## Work function and surface energy for a set of films with (11-20) faces

The table below lists the work function and surface energy of 8 films with (11-20) faces, as calculated with PBE in SIESTA 5.4.2.

```json
[
  {"crystal": "TaNbC2(11-20)", "crystal structure": "P-6m2", "film": "5.6 Å", "work function (eV)": 3.72, "surface energy (J/m²)": 2.162},
  {"crystal": "ZrNb3C4(11-20)", "crystal structure": "R-3m", "film": "6.4 Å", "work function (eV)": 3.45, "surface energy (J/m²)": 3.145},
  {"crystal": "InNiCu(11-20)", "crystal structure": "P3m1", "film": "10.6 Å", "work function (eV)": 4.16, "surface energy (J/m²)": 1.335},
  {"crystal": "TiAl4(11-20)", "crystal structure": "R-3m", "film": "7.3 Å", "work function (eV)": 3.49, "surface energy (J/m²)": 1.244},
  {"crystal": "CoNiSi4(11-20)", "crystal structure": "R-3m", "film": "7.6 Å", "work function (eV)": 4.80, "surface energy (J/m²)": 1.544},
  {"crystal": "AlAg(11-20)", "crystal structure": "WC type", "film": "10.4 Å", "work function (eV)": 3.88, "surface energy (J/m²)": 0.939},
  {"crystal": "SrAlCdSi2(11-20)", "crystal structure": "P3m1", "film": "4.3 Å", "work function (eV)": 3.79, "surface energy (J/m²)": 0.775},
  {"crystal": "ZrTe(11-20)", "crystal structure": "NiAs type", "film": "5.6 Å", "work function (eV)": 3.48, "surface energy (J/m²)": 0.877}
]
```

The surface energy does not appear to follow the work function in any systematic way for the crystals listed here. The 3 crystals that contain aluminium have a mean surface energy of 0.986 J/m², against 1.813 J/m² for the remaining entries.